Results for crystals that contain hafnium: formation energies

For 15 crystals that contain hafnium, formation energies were calculated with PBE using VASP. The results are given below. The column for mean atomic mass is computed from the formula alone.

```
crystal	structure	formation energy (eV/atom)	mean atomic mass (u)
SrHfTi2O6	P4/mmm	-2.715	45.78
Zr2HfN3	C2/m	-1.765	67.16
ScHf3N4	Pm-3m	-1.844	79.56
ZrHf2Ta3N6	P-62m	-1.381	89.59
Hf9CrMo3As	P6_3/mmc	-0.246	144.37
Hf4MnSb	P4/mcc	-0.260	148.44
Hf3Ti2Ta3Si8	Pmm2	-0.375	87.42
ZrHf4Ta3Si8	Pmm2	-0.368	98.29
HfNbSiGeO8	Cm	-2.482	41.68
Hf3WO8	Amm2	-2.939	70.61
Zr2HfS6	I4/mmm	-1.253	61.48
HfFeSi	Pnma	-0.771	87.47
HfSi2	Cmcm	-0.564	78.22
HfCoP	Pnma	-1.139	89.47
Hf6BiSb	P-6m2	-0.104	175.21
```

Mean atomic mass and formation energy tend to move together here. Crystals with a higher mean atomic mass mostly show a higher formation energy. The tendency does not hold for ZrHf2Ta3N6 compared with HfSi2. With mean atomic mass values of 89.59 u and 78.22 u, their formation energies are -1.381 eV/atom and -0.564 eV/atom, so the formation energy of ZrHf2Ta3N6 is lower. ScHf3N4 and Zr2HfS6 also depart from the tendency. ScHf3N4 has the higher mean atomic mass, 79.56 u compared with 61.48 u, but its formation energy of -1.844 eV/atom is lower than the -1.253 eV/atom of Zr2HfS6.

Some of these crystals exist only on paper, and calculations of this kind cannot show whether all of them can be made.